## A survey of elemental crystals by calculated density, volume per atom and minimum direct gap

The table below collects the calculated density, volume per atom and minimum direct gap of 6 elemental crystals, obtained with PBE in the unnamed plane-wave code.

\begin{tabular}{lrrrr}
\hline
crystal & structure & density (g/cm³) & volume per atom (Å³) & minimum direct gap (eV) \\
\hline
Te & P3\_121 & 6.03 & 35.1 & 0.24 \\
C & R-3 & 3.53 & 5.7 & 4.71 \\
C & diamond & 3.50 & 5.7 & 5.58 \\
Si & P6\_3/mmc & 2.28 & 20.4 & 0.99 \\
Si & diamond & 2.28 & 20.5 & 2.55 \\
B & I4\_132 & 1.43 & 12.6 & 2.70 \\
\hline
\end{tabular}

Broadly, the minimum direct gap and the volume per atom move in opposite directions, with some exceptions. Against this tendency, Si (diamond) has a larger minimum direct gap than Si (P6_3/mmc) (2.55 eV against 0.99 eV) but a larger volume per atom (20.5 Å³ against 20.4 Å³). With 5.58 eV, C (diamond) has the largest minimum direct gap in the table, and Te has the smallest, at 0.24 eV.